We start with 9 crystals that contain lithium. Their net spin moments per atom were calculated with LDA+U in GPAW, and the table shows the results. Before these calculations, the structures had been relaxed with another method, PBE. The mean atomic mass in the table is not a calculated result. It follows directly from the chemical formula.

| crystal | structure | net moment per atom (μB) | mean atomic mass (u) |
|---|---|---|---|
| Li3CuF6 | Pna2_1 | 0.20 | 19.8 |
| Li3CuF6 | R-3 | 0.20 | 19.8 |
| Li3CuF6 | P2_1/c | 0.20 | 19.8 |
| Li6CoO4 | P4_2/nmc | 0.27 | 15.0 |
| Li4CoF7 | F-43m | 0.33 | 18.3 |
| Li4FeCuO4 | P2/m | 0.48 | 21.1 |
| Li4MnCuO4 | P2/m | 0.51 | 21.0 |
| LiFePO4 | I-4 | 0.57 | 22.5 |
| LiFePO4 | Pnma | 0.57 | 22.5 |

Taking the mean net spin moment per atom of the 3 crystals that contain iron gives 0.54 μB, and the same mean for all the others gives 0.29 μB. If you sort the table by net spin moment per atom, you will find that a larger net spin moment per atom generally means a higher mean atomic mass. Li6CoO4 and Li3CuF6 (Pna2_1) are an example that does not fit. Although the net spin moment per atom of Li6CoO4 is larger (0.27 μB, versus 0.20 μB for Li3CuF6 (Pna2_1)), its mean atomic mass is lower (15.0 u, versus 19.8 u).